The table lists 10 magnesium-doped crystals with their substitution energy, distance to the site's neighbours and change in volume per atom. Every value comes from my SevenNet-0 calculations in SevenNet.

| crystal | crystal structure | defect | substitution energy (eV) | mean distance to neighbours (Å) | change in volume (%) |
|---|---|---|---|---|---|
| Al | hcp | Mg-doped, cell of 48 atoms | 0.11 | 2.905 | 0.693 |
| Ga4In2Sb5P | Pm | Mg-doped, cell of 24 atoms | −0.42 | 2.778 | −0.809 |
| PbS | rock salt | Mg-doped, cell of 32 atoms | −1.32 | 2.774 | −2.150 |
| K2NaInP2 | C2/c | Mg-doped, cell of 24 atoms | −0.57 | 2.676 | −1.311 |
| InAs | zinc blende | Mg-doped, cell of 32 atoms | −0.83 | 2.631 | −0.620 |
| Zn3CdSeS3 | P3m1 | Mg-doped, +3% biaxial strain in the (0001) plane, cell of 32 atoms | −1.27 | 2.474 | 0.425 |
| YSc2N3 | Pmmm | Mg-doped, cell of 24 atoms | 2.02 | 2.310 | −2.537 |
| ScInN2 | R-3m | Mg-doped, −2% biaxial strain in the (0001) plane, cell of 28 atoms | −2.72 | 2.289 | −0.312 |
| ScB3O6 | C2 | Mg-doped, cell of 40 atoms | 3.31 | 2.235 | 0.066 |
| LiNbO3 | R3c | Mg-doped, cell of 40 atoms | −1.28 | 2.125 | 0.539 |

There is no pattern I can make out linking change in volume per atom to distance to the site's neighbours for these crystals. The spread in change in volume per atom is set by Mg-doped Al, at 0.693 %, and Mg-doped YSc2N3, at −2.537 %. These are neutral defects, with energies referred to the pure elements for the atoms added or removed.